Using VASP 6.6.1 with PBE, the minimum optical phonon frequencies were calculated for 17 crystals that contain chromium, and the results are collected below. The mean atomic mass is not a calculated result but follows directly from the chemical formula.

```
crystal	structure	min. optical phonon at Γ (cm⁻¹)	mean atomic mass (u)
TiCr2Mo	Heusler	232.6	62
TiCrC2	P4/mmm	216.8	31
TaCr	Cmmm	204.5	116
Cr2AsP	P-6m2	197.6	52
CrWSi4	Cmmm	179.9	58
TiCrH	Amm2	173.2	34
CrFeO3	R3c	172.7	31
CrAlNi6	P4/mmm	137.1	54
Cr3GaN	Pm-3m	94.6	48
Cr2PCl	P-4m2	65.8	43
K3Cr2CuO8	P-3m1	45.8	29
CrAgSe2	R3m	40.6	79
Cs2CrAgCl6	P-3m1	37.8	64
K3LiCr2O8	P-3m1	26.2	25
K3Cr2AgO8	P-3m1	14.2	33
CrCuAsBr	R3m	13.8	68
LuCrO3	R-3c	-127.9	55
```

No clear relation between mean atomic mass and minimum optical phonon frequency is evident in this table. Although their mean atomic mass is almost equal, at 54 u for CrAlNi6 and 55 u for LuCrO3, the two differ markedly in minimum optical phonon frequency: 137.1 cm⁻¹ against -127.9 cm⁻¹. Negative entries in the phonon frequency table represent imaginary frequencies, and a structure that shows them is not stable in the form given.